## Shear modulus and bulk modulus of crystals of two elements

MACE was used to calculate shear modulus and bulk modulus at the MACE-MPA-0 level for 13 crystals of two elements, and the table reports the values obtained. The mean atomic mass is not a calculated result. It follows directly from the chemical formula.

```
crystal              shear modulus (GPa)  bulk modulus (GPa)  mean atomic mass (u)
CoCu2 (CdI2 type)                     66                 150                    62
GeAs (P4/mmm)                         42                  71                    74
Ni2Rh (CdI2 type)                    104                 221                    73
SnO2 (Fd-3m)                          46                  71                    50
VSi2 (P6_422)                        149                 225                    36
AuS (rock salt)                       25                 109                   115
Co11Ru (Pmm2)                         98                 204                    62
HfO2 (Pbca)                           72                 176                    70
ErAl2 (cubic Laves)                   59                  78                    74
CuRu (R-3m)                           78                 212                    82
Cu5Pt (Cmmm)                          53                 147                    85
TaAl12 (Im-3)                         39                  89                    39
NbW4 (Fmmm)                          127                 329                   166
```

On the whole, shear modulus follows bulk modulus. Entries with a higher bulk modulus mostly show a higher shear modulus. The tendency does not hold for AuS compared with SnO2. Although the bulk modulus of AuS is higher (109 GPa against 71 GPa), its shear modulus, 25 GPa, is lower than the 46 GPa of SnO2.